The table below lists the Poisson's ratio, minimum optical phonon frequency and electron mean free path at 300 K of 9 crystals that contain germanium, all of which were calculated with PBEsol in the unnamed plane-wave code.

\begin{tabular}{lrrr}
\hline
crystal & Poisson's ratio & min. optical phonon at Γ (cm⁻¹) & electron mean free path at 300 K (nm) \\
\hline
Ru2SiGe (P4/mmm) & 0.3229 & 118.5 & 33.79 \\
WMoSi2Ge2 (Amm2) & 0.1737 & 141.4 & 28.89 \\
TiNbSi3Ge (C2) & 0.1938 & 148.4 & 19.05 \\
RuSiGe (P4/nmm) & 0.2833 & 116.3 & 9.48 \\
NiPtSiGe (Pmn2\_1) & 0.3153 & 74.4 & 8.84 \\
PdPtSiGe (Pmn2\_1) & 0.3309 & 67.3 & 8.08 \\
HfTaV2Ge2 (P4mm) & 0.3466 & 81.4 & 7.22 \\
SrCuPdGe2 (I-4m2) & 0.3180 & 41.6 & 5.39 \\
TiPtSiGe (Pmn2\_1) & 0.3077 & 85.0 & 5.37 \\
\hline
\end{tabular}

At the upper end of the Poisson's ratio values stands HfTaV2Ge2 with 0.3466, and at the lower end stands WMoSi2Ge2 with 0.1737. The minimum optical phonon frequency and the Poisson's ratio broadly move in opposite directions, so that crystals whose minimum optical phonon frequency is higher usually have a lower Poisson's ratio. One pair that departs from this trend is HfTaV2Ge2 and SrCuPdGe2. Although the minimum optical phonon frequency of HfTaV2Ge2 is higher (81.4 cm⁻¹ compared with 41.6 cm⁻¹), its Poisson's ratio of 0.3466 is higher than the 0.3180 found for SrCuPdGe2. A second departure from this tendency appears for Ru2SiGe and NiPtSiGe: although Ru2SiGe has the higher minimum optical phonon frequency (118.5 cm⁻¹ against 74.4 cm⁻¹), its Poisson's ratio of 0.3229 is higher than the 0.3153 found for NiPtSiGe.